For 9 films with (001) faces, we calculated the surface energy and mean nearest-neighbour distance with PET-MAD-S 1.6 as implemented in UPET.

| crystal | crystal structure | film | surface energy (J/m²) | mean nearest-neighbour distance (Å) |
|---|---|---|---|---|
| PbS(001) | rock salt | 17.7 Å | 0.173 | 2.7333 |
| VPt2(001) | Immm | 4.2 Å | 2.231 | 2.6983 |
| Ta(001) | bcc | 13.1 Å | 2.800 | 2.7984 |
| HfSi2(001) | Cmcm | 5.5 Å | 1.836 | 2.5128 |
| WMo2(001) | Fmmm | 20.0 Å | 2.975 | 2.6973 |
| TiSi2(001) | Cmcm | 8.9 Å | 1.875 | 2.4678 |
| Cd3Se2S(001) | Immm | 5.9 Å | 0.679 | 2.7235 |
| HfTi2N3(001) | Immm | 4.6 Å | 3.211 | 2.1104 |
| SiGeO4(001) | P2_1 | 7.1 Å | 1.705 | 1.6197 |

Of all crystals listed, HfTi2N3(001) has the highest surface energy (3.211 J/m²), while PbS(001) has the lowest surface energy (0.173 J/m²). The mean nearest-neighbour distance does not follow the surface energy in any clear way here.